# Crystals that contain niobium and their calculated elastic constant C13, mean nearest-neighbour distance and density of states near the Fermi level

Using GPAW with PBE, the elastic constant C13, mean nearest-neighbour distance and density of states near the Fermi level were calculated for 15 crystals that contain niobium, and the results are collected below.

\begin{tabular}{lrrr}
\hline
crystal & C13 (GPa) & mean nearest-neighbour distance (Å) & DOS within 0.2 eV of the Fermi level (states/eV per atom) \\
\hline
TaNbN2 (P-6m2) & 167 & 2.232 & 0.2 \\
TaNbB2 (P4/mmm) & 86 & 2.301 & 0.2 \\
TaNbC (P3m1) & 129 & 2.196 & 0.3 \\
Nb2BP (P6\_3/mmc) & 144 & 2.359 & 0.3 \\
TiNbC2 (P4/mmm) & 110 & 2.204 & 0.3 \\
NbB2 (P6/mmm) & 186 & 2.010 & 0.3 \\
NbMo2 (I4/mmm) & 143 & 2.756 & 0.5 \\
TaNbPC (P-6m2) & 58 & 2.332 & 0.5 \\
NbVC2 (P4/mmm) & 119 & 2.165 & 0.5 \\
NbVC (P3m1) & 115 & 2.097 & 0.6 \\
TaNbSi2 (P4/mmm) & 47 & 2.574 & 0.6 \\
NbSiC2 (P-4m2) & 142 & 1.976 & 0.7 \\
TaNbW2 (P4/mmm) & 177 & 2.806 & 0.7 \\
NbRe2 (I4/mmm) & 209 & 2.743 & 0.8 \\
Nb2Mo (I4/mmm) & 134 & 2.784 & 0.9 \\
\hline
\end{tabular}

Within this set, the mean nearest-neighbour distance shows no consistent dependence on the elastic constant C13. In terms of elastic constant C13, NbRe2 (209 GPa) and TaNbSi2 (47 GPa) mark the two ends of the range. Although their elastic constant C13 is almost equal, at 143 GPa for NbMo2 and 142 GPa for NbSiC2, the two differ markedly in mean nearest-neighbour distance: 2.756 Å against 1.976 Å.